# Calculated distance to the site's neighbours and change in volume per atom for point defects in crystals that contain vanadium

The data set contains 13 point defects in crystals that contain vanadium. For each, the distance to the site's neighbours and change in volume per atom were calculated with PET-MAD-S 1.6, using UPET.

```
crystal     crystal structure                      defect  mean distance to neighbours (Å)  change in volume (%)
VAlC2                     R3m  Ga-doped, cell of 28 atoms                           2.0335                  0.32
VN                    WC type                     5.56% C                           2.0654                  0.36
TaNb2V2N5                P3m1                      25% Cr                           2.0917                 −0.44
VWC2                     Pmm2                      25% Cr                           2.1145                 −1.23
TaVN2                     P-6                    16.7% Nb                           2.1705                  0.02
Ta2VN3                    P-6                    8.33% Hf                           2.1830                  0.52
TiVCN                     R3m                       25% O                           2.1985                  0.97
TaVC2                    R-3m                      25% Hf                           2.2313                  1.09
Ta3Nb3V2N8               P3m1                     4.17% B                           2.2451                  0.63
VC                  rock salt   S-doped, cell of 32 atoms                           2.3066                  4.18
VO                  rock salt  Mo-doped, cell of 32 atoms                           2.3946                  4.61
VW                       Cmmm                      25% Ti                           2.6992                  2.25
V3Ge                    Pm-3n   W-doped, cell of 32 atoms                           2.7765                  0.62
```

As a tendency, the change in volume per atom is larger for crystals whose distance to the site's neighbours is larger. VWC2 with 25% Cr and Ga-doped VAlC2 run against the tendency: with a distance to the site's neighbours of 2.1145 Å against 2.0335 Å, VWC2 with 25% Cr has the larger distance to the site's neighbours, whereas its change in volume per atom, −1.23 % against 0.32 %, is smaller.

Within the table, the distance to the site's neighbours is largest for W-doped V3Ge, at 2.7765 Å, and smallest for Ga-doped VAlC2, at 2.0335 Å. Separating the 6 crystals that contain nitrogen from the others gives mean values of the distance to the site's neighbours of 2.1590 Å and 2.3652 Å, respectively.